## Table of minimum direct gaps for crystals with the spinel structure

Using SIESTA at the PBEsol level, we calculated the minimum direct gaps of 10 crystals with the spinel structure. The results are tabulated below. Unlike the other columns, the mean atomic mass requires no calculation, as it is fixed by the formula.

```json
[
  {"crystal": "ZnAl2O4", "minimum direct gap (eV)": 4.063, "mean atomic mass (u)": 26.2},
  {"crystal": "Mg2GeO4", "minimum direct gap (eV)": 2.903, "mean atomic mass (u)": 26.5},
  {"crystal": "Ge2SiN4", "minimum direct gap (eV)": 1.458, "mean atomic mass (u)": 32.8},
  {"crystal": "MgSc2S4", "minimum direct gap (eV)": 1.429, "mean atomic mass (u)": 34.6},
  {"crystal": "Al2CdS4", "minimum direct gap (eV)": 2.526, "mean atomic mass (u)": 42.1},
  {"crystal": "Ga2CdO4", "minimum direct gap (eV)": 1.722, "mean atomic mass (u)": 45.1},
  {"crystal": "MnIn2O4", "minimum direct gap (eV)": 0.257, "mean atomic mass (u)": 49.8},
  {"crystal": "Ga2CdS4", "minimum direct gap (eV)": 1.719, "mean atomic mass (u)": 54.3},
  {"crystal": "In2CdS4", "minimum direct gap (eV)": 1.411, "mean atomic mass (u)": 67.2},
  {"crystal": "Lu2CdS4", "minimum direct gap (eV)": 0.860, "mean atomic mass (u)": 84.4}
]
```

The mean atomic mass and the minimum direct gap broadly move in opposite directions: crystals with a higher mean atomic mass mostly show a smaller minimum direct gap. Compare Al2CdS4 with Ge2SiN4: the former has the higher mean atomic mass, at 42.1 u against 32.8 u, but its minimum direct gap of 2.526 eV is larger than the 1.458 eV of Ge2SiN4. Ga2CdO4 and MgSc2S4 provide a further counter-example. The mean atomic mass is higher for Ga2CdO4 than for MgSc2S4, at 45.1 u and 34.6 u respectively, whereas the minimum direct gap of Ga2CdO4 (1.722 eV) is larger than that of MgSc2S4 (1.429 eV). A steady fall in the minimum direct gap is seen when a single element is taken down its group: Al2CdS4 2.526 eV, Ga2CdS4 1.719 eV, In2CdS4 1.411 eV. In terms of minimum direct gap, the extremes are ZnAl2O4 (4.063 eV) and MnIn2O4 (0.257 eV).